# Films that contain lutetium: density of states near the Fermi level, surface energy and work function

Listed below are 6 films that contain lutetium with their density of states near the Fermi level, surface energy and work function. These are calculated values, obtained with PBEsol in VASP.

| crystal | crystal structure | film | DOS within 0.2 eV of the Fermi level (states/eV per atom) | surface energy (J/m²) | work function (eV) |
|---|---|---|---|---|---|
| LuNi2B2C(100) | I4/mmm | 3.4 Å | 0.508 | 2.441 | 4.628 |
| LuPd3(111) | Cu3Au type | 4.6 Å | 0.651 | 1.667 | 4.435 |
| Lu2MgGa(110) | Heusler | 7.5 Å | 0.757 | 1.105 | 3.910 |
| Lu2Al2SiGe(100) | Imm2 | 4.0 Å | 0.797 | 1.230 | 3.813 |
| LuTe(10-10) | NiAs type | 10.4 Å | 0.557 | 0.695 | 3.514 |
| LuAlNiRe(110) | F-43m | 4.4 Å | 0.943 | 1.277 | 3.135 |

There is a general tendency for the density of states near the Fermi level to be lower where the work function is larger. An exception can be seen in Lu2MgGa(110), whose work function (3.910 eV) is larger than that of LuTe(10-10) (3.514 eV), while its density of states near the Fermi level (0.757 states/eV per atom) is higher than that of LuTe(10-10) (0.557 states/eV per atom). The largest work function belongs to LuNi2B2C(100) (4.628 eV), and the smallest work function to LuAlNiRe(110) (3.135 eV).